Films that contain silicon compared by electron affinity, ionisation energy and minimum direct gap

Calculations with PBEsol in VASP provide the electron affinity, ionisation energy and minimum direct gap of the 6 films that contain silicon shown in the table below. The geometries were not optimised in this step, having previously been relaxed with PBE.

```
crystal         crystal structure              film  electron affinity (eV)  ionisation energy (eV)  minimum direct gap (eV)
SiGe(11-20)                  R-3m   6.0 Å, H-capped                    3.38                   4.728                      1.3
SiGe5(11-20)                 P3m1   8.1 Å, H-capped                    3.51                   4.488                      1.2
SiC(10-10)               wurtzite  10.7 Å, H-capped                    2.31                   4.917                      2.9
SnSiO4(110)              I4_1/amd             7.0 Å                    6.25                   7.889                      1.6
LiSiNO(100)                Pca2_1            10.5 Å                    2.49                   6.017                      3.6
SnGeSiC(11-20)                R3m             7.5 Å                    4.37                   4.530                      0.3
```

Of the crystals listed, LiSiNO(100) has the largest minimum direct gap, at 3.6 eV, and SnGeSiC(11-20) the smallest minimum direct gap, at 0.3 eV. Crystals with a larger minimum direct gap tend, on the whole, to have a higher ionisation energy as well.

SiGe5(11-20) departs from this trend. Its minimum direct gap is larger than that of SnGeSiC(11-20) (1.2 eV against 0.3 eV), yet its ionisation energy is lower (4.488 eV against 4.530 eV). A mean minimum direct gap of 0.9 eV is found for the 3 crystals that contain germanium, as against 2.7 eV for the rest of the table.